### Calculated band gap and effective hole mass of crystals that contain germanium

Using VASP with PBEsol, band gap and effective hole mass were computed for 16 crystals that contain germanium, and these values make up the table below. Band gaps calculated with PBEsol are usually smaller than measured ones. Keep in mind that some of these crystals exist only on paper, and calculations like these do not tell us whether all of them can be made.

<table>
<tr><th>crystal</th><th>band gap (eV)</th><th>hole mass (mₑ)</th></tr>
<tr><td>Ti4NiPt3Ge4 (R3m)</td><td>0.8</td><td>0.80</td></tr>
<tr><td>Si2GeO6 (C2/c)</td><td>3.6</td><td>2.29</td></tr>
<tr><td>SiGe (P2_1/m)</td><td>0.4</td><td>0.14</td></tr>
<tr><td>HfGeSn2O8 (Immm)</td><td>1.4</td><td>1.57</td></tr>
<tr><td>Sr2SiGeO6 (Pmma)</td><td>1.0</td><td>1.06</td></tr>
<tr><td>Au2GeS3 (Fdd2)</td><td>0.6</td><td>0.86</td></tr>
<tr><td>Cd2WGeO6 (R3)</td><td>1.5</td><td>1.35</td></tr>
<tr><td>MgAg2GeTeS3 (Cc)</td><td>0.7</td><td>0.52</td></tr>
<tr><td>SiGe2S6 (C2)</td><td>1.6</td><td>0.95</td></tr>
<tr><td>Ti2GeSnO6 (P4/mmm)</td><td>1.3</td><td>0.36</td></tr>
<tr><td>Si3Ge3N8 (Imm2)</td><td>2.1</td><td>0.75</td></tr>
<tr><td>Si7Ge (P-4m2)</td><td>0.4</td><td>0.20</td></tr>
<tr><td>Zn2GeO3 (Cm)</td><td>1.3</td><td>1.62</td></tr>
<tr><td>Ca2GeO4 (P2_1/c)</td><td>4.0</td><td>6.96</td></tr>
<tr><td>K6Au2Si5Ge3 (Pm)</td><td>0.7</td><td>0.66</td></tr>
<tr><td>K3AuGe4 (Pmmn)</td><td>0.7</td><td>0.50</td></tr>
</table>

As a rule, though not without exceptions, a larger band gap goes together with a larger effective hole mass in this table. Against the tendency, Ti2GeSnO6 combines a larger band gap than Au2GeS3 (1.3 eV against 0.6 eV) with an effective hole mass that is smaller (0.36 mₑ against 0.86 mₑ). Of all entries, Ca2GeO4 shows the largest effective hole mass (6.96 mₑ), while SiGe shows the smallest (0.14 mₑ). If only the 7 crystals that contain oxygen are taken, the mean effective hole mass is 2.17 mₑ. Without them it is 0.60 mₑ.